### Computed band gaps for crystals that contain gallium

Calculations with PBEsol, run in GPAW, supply the band gaps of the 9 crystals that contain gallium in the table. All calculations start from structures that PBE had already relaxed. The mean atomic mass in the table follows from the formula and not from the calculations.

```json
[
  {"crystal": "Sc3GaO6", "structure": "R-3", "mean atomic mass (u)": 30.1, "band gap (eV)": 3.997},
  {"crystal": "AlGaO3", "structure": "C2/m", "mean atomic mass (u)": 28.9, "band gap (eV)": 2.898},
  {"crystal": "Ga3AlN4", "structure": "Pmc2_1", "mean atomic mass (u)": 36.5, "band gap (eV)": 2.267},
  {"crystal": "AlGaInP3", "structure": "P3m1", "mean atomic mass (u)": 50.7, "band gap (eV)": 0.968},
  {"crystal": "Sc2AlGaN4", "structure": "P4/mmm", "mean atomic mass (u)": 30.3, "band gap (eV)": 0.147},
  {"crystal": "MnGa", "structure": "P4/mmm", "mean atomic mass (u)": 62.3, "band gap (eV)": 0.000},
  {"crystal": "Ga3SbAs2", "structure": "P3m1", "mean atomic mass (u)": 80.1, "band gap (eV)": 0.000},
  {"crystal": "GaPb", "structure": "I-4m2", "mean atomic mass (u)": 138.5, "band gap (eV)": 0.000},
  {"crystal": "GaSb", "structure": "zinc blende", "mean atomic mass (u)": 95.7, "band gap (eV)": 0.000}
]
```

Crystals with a larger band gap tend to have a lower mean atomic mass. Sc3GaO6 and AlGaO3 run against this trend: Sc3GaO6 has the larger band gap (3.997 eV against 2.898 eV), yet its mean atomic mass is higher, 30.1 u against 28.9 u.

PBEsol usually gives band gaps that are smaller than the measured values.